## Density of states near the Fermi level and Fermi velocity in a set of crystals of two elements

Calculations with WC, run in ABINIT, provide the density of states near the Fermi level and Fermi velocity of the 14 crystals of two elements listed below. The underlying structures are those obtained from an earlier relaxation with PBE. Unlike the other columns, the mean atomic mass is determined by the formula alone and was not calculated.

```
crystal	DOS within 0.2 eV of the Fermi level (states/eV per atom)	mean atomic mass (u)	mean Fermi velocity (×10⁵ m/s)
LiCd (Fd-3m)	0.3	59.67	10.09
CoSi2 (fluorite)	0.3	38.37	7.38
ZnNi (P4/mmm)	0.3	62.04	7.24
AlSb (Pmmn)	0.5	74.37	7.21
LiIn (Fd-3m)	0.2	60.88	6.36
CoSi2 (I4/mmm)	0.4	38.37	5.73
CoSi (zinc blende)	0.5	43.51	5.61
LiAl (Fd-3m)	0.2	16.96	5.54
ZrHf (R-3m)	1.5	134.86	4.43
CoSi (rock salt)	0.8	43.51	4.25
ZrHf (CsCl type)	1.8	134.86	3.75
CoSi2 (P6/mmm)	1.0	38.37	3.56
CoSi (CsCl type)	0.9	43.51	2.51
FeSi (zinc blende)	1.6	41.97	2.18
```

As a rule, those crystals whose density of states near the Fermi level is higher have a Fermi velocity that is lower. Not every crystal fits. AlSb has a higher density of states near the Fermi level than LiAl (0.5 states/eV per atom against 0.2 states/eV per atom), but a higher Fermi velocity (7.21 ×10⁵ m/s against 5.54 ×10⁵ m/s).